Crystals of two elements compared by volume per atom, bulk modulus and density

The volume per atom, bulk modulus and density shown here were calculated for 12 crystals of two elements with UPET at the PET-MAD-S 1.6 level.

<table>
<tr><th>crystal</th><th>volume per atom (Å³)</th><th>bulk modulus (GPa)</th><th>density (g/cm³)</th></tr>
<tr><td>KI (CsCl type)</td><td>39.274</td><td>14.75</td><td>3.5</td></tr>
<tr><td>Cs2S (P6_3/mmc)</td><td>38.096</td><td>18.67</td><td>4.3</td></tr>
<tr><td>Ca2Bi (I4/mmm)</td><td>32.875</td><td>31.15</td><td>4.9</td></tr>
<tr><td>SiPb3 (P3m1)</td><td>35.714</td><td>37.76</td><td>7.6</td></tr>
<tr><td>LaTe (wurtzite)</td><td>45.830</td><td>38.00</td><td>4.8</td></tr>
<tr><td>Mg3Sn (Cu3Au type)</td><td>22.101</td><td>45.08</td><td>3.6</td></tr>
<tr><td>LaCd (CsCl type)</td><td>30.089</td><td>47.42</td><td>6.9</td></tr>
<tr><td>ZnTe (rock salt)</td><td>23.546</td><td>55.47</td><td>6.8</td></tr>
<tr><td>Al2Sn (Immm)</td><td>19.739</td><td>63.14</td><td>4.8</td></tr>
<tr><td>PtGe4 (Ccce)</td><td>17.828</td><td>92.20</td><td>9.0</td></tr>
<tr><td>LaB6 (Pm-3m)</td><td>10.376</td><td>126.28</td><td>4.7</td></tr>
<tr><td>AuPt3 (Cu3Au type)</td><td>15.841</td><td>197.10</td><td>20.5</td></tr>
</table>

A larger volume per atom tends to come with a lower bulk modulus. The trend does not always hold. LaTe has a larger volume per atom than Cs2S (45.830 Å³ against 38.096 Å³), yet its bulk modulus is higher: 38.00 GPa compared with 18.67 GPa. AuPt3 and KI mark the two ends of the range in bulk modulus, with 197.10 GPa and 14.75 GPa.